Computed band gap, density and maximum zone-centre phonon frequency without LO shift of selected crystals that contain tellurium

We calculated the band gap, density and maximum zone-centre phonon frequency without LO shift of 10 crystals that contain tellurium with r2SCAN, using the unnamed code. The table shows the results.

```json
[
  {"crystal": "PdTe", "structure": "NiAs type", "band gap (eV)": 0.000, "density (g/cm³)": 8.94, "max. phonon at Γ, no LO shift (cm⁻¹)": 165.76},
  {"crystal": "TlAgTe", "structure": "Pnma", "band gap (eV)": 0.895, "density (g/cm³)": 8.54, "max. phonon at Γ, no LO shift (cm⁻¹)": 127.55},
  {"crystal": "HgTe", "structure": "zinc blende", "band gap (eV)": 0.000, "density (g/cm³)": 7.67, "max. phonon at Γ, no LO shift (cm⁻¹)": 100.46},
  {"crystal": "KLuTe2", "structure": "R-3m", "band gap (eV)": 1.708, "density (g/cm³)": 5.66, "max. phonon at Γ, no LO shift (cm⁻¹)": 147.60},
  {"crystal": "ZnTe", "structure": "zinc blende", "band gap (eV)": 1.790, "density (g/cm³)": 5.61, "max. phonon at Γ, no LO shift (cm⁻¹)": 176.13},
  {"crystal": "ZnTe", "structure": "wurtzite", "band gap (eV)": 1.827, "density (g/cm³)": 5.61, "max. phonon at Γ, no LO shift (cm⁻¹)": 177.26},
  {"crystal": "Zn3BeTe4", "structure": "P-43m", "band gap (eV)": 2.287, "density (g/cm³)": 5.50, "max. phonon at Γ, no LO shift (cm⁻¹)": 410.10},
  {"crystal": "ZnBeTeSe", "structure": "Pmm2", "band gap (eV)": 1.931, "density (g/cm³)": 5.15, "max. phonon at Γ, no LO shift (cm⁻¹)": 482.69},
  {"crystal": "BeTe", "structure": "zinc blende", "band gap (eV)": 2.375, "density (g/cm³)": 5.01, "max. phonon at Γ, no LO shift (cm⁻¹)": 455.44},
  {"crystal": "MgTe", "structure": "zinc blende", "band gap (eV)": 3.106, "density (g/cm³)": 3.73, "max. phonon at Γ, no LO shift (cm⁻¹)": 238.06}
]
```

Among these crystals, the density is highest for PdTe (8.94 g/cm³) and lowest for MgTe (3.73 g/cm³). Crystals with a larger band gap mostly have a lower density. The tendency does not hold for TlAgTe and HgTe. Although the band gap of TlAgTe is larger (0.895 eV against 0.000 eV), its density is higher (8.54 g/cm³ against 7.67 g/cm³).